Results for crystals of space group P6_3mc that contain tellurium: minimum direct gap and lattice parameter c

This table covers 10 crystals of space group P6_3mc that contain tellurium. The minimum direct gap and lattice parameter c shown for each were computed with r2SCAN+D3(BJ), and the runs were done in GPAW 26.7.0.

| crystal | minimum direct gap (eV) | c (Å) |
|---|---|---|
| MoTeS | 1.46 | 13.06 |
| Al2TeSe | 1.85 | 16.91 |
| HfTeSe | 0.91 | 13.67 |
| GaInTe2 | 0.70 | 17.45 |
| BiTeI | 1.53 | 14.05 |
| MoTeSe | 1.31 | 13.48 |
| WTeS | 1.62 | 13.14 |
| WTeSe | 1.40 | 13.55 |
| ZrTeSe | 0.86 | 13.58 |
| BiTeCl | 1.51 | 12.58 |

Of all the crystals listed, GaInTe2 has the largest lattice parameter c (17.45 Å) and BiTeCl the smallest (12.58 Å). Across the table, the lattice parameter c does not follow the minimum direct gap in any obvious way.